**Results for crystals of space group P-3m1: effective electron mass, elastic constant C13, elastic constant C12 and maximum zone-centre phonon frequency without LO shift**

Entries: 17 crystals of space group P-3m1. Columns: effective electron mass, elastic constant C13, elastic constant C12 and maximum zone-centre phonon frequency without LO shift, as calculated with PBEsol in GPAW 26.7.0.

```
crystal   electron mass (mₑ)  C13 (GPa)  C12 (GPa)  max. phonon at Γ, no LO shift (cm⁻¹)
Y2O3                     0.8        101     149.33                                504.87
Ba2CaF6                  0.5         51      55.01                                376.25
Ba3SeO2                  0.4         41      44.41                                339.93
Ca2MgS3                  0.4         41      38.73                                342.35
Cs2NaF3                  0.4         21      26.87                                282.58
KTlBr2                   0.4         14      14.63                                126.56
Ca2MgTe3                 0.4         29      25.45                                244.55
Mg2GeO4                  0.4         63      72.45                                800.81
KAgCl2                   0.4         25      28.11                                184.13
RbAgCl2                  0.3         24      26.16                                184.24
Cs2NaI3                  0.3         10       7.87                                127.31
Li2CuBr3                 0.3         25      29.20                                356.11
K2AgI3                   0.3         16      19.89                                146.20
BaNa2S2                  0.3         25      22.37                                219.90
Si2Ge                    0.3         39      48.07                                488.86
CaAg2S2                  0.1         50      55.36                                259.55
CaCu2Se2                 0.1         46      51.62                                216.10
```

As a rule, though not without exceptions, a crystal with a higher elastic constant C12 also has a higher maximum zone-centre phonon frequency without LO shift. The comparison between CaAg2S2 and Li2CuBr3 breaks the pattern. The elastic constant C12 is 55.36 GPa for CaAg2S2 and 29.20 GPa for Li2CuBr3, but the maximum zone-centre phonon frequency without LO shift of CaAg2S2, 259.55 cm⁻¹, is lower than the 356.11 cm⁻¹ found for Li2CuBr3. A further exception: CaCu2Se2 has the higher elastic constant C12 (51.62 GPa against 26.87 GPa), yet its maximum zone-centre phonon frequency without LO shift is lower than that of Cs2NaF3 (216.10 cm⁻¹ against 282.58 cm⁻¹). The maximum zone-centre phonon frequency without LO shift is highest for Mg2GeO4 and lowest for KTlBr2, at 800.81 cm⁻¹ and 126.56 cm⁻¹. Averaged over the 3 crystals that contain oxygen, the maximum zone-centre phonon frequency without LO shift is 548.54 cm⁻¹, against 253.91 cm⁻¹ for the remaining ones.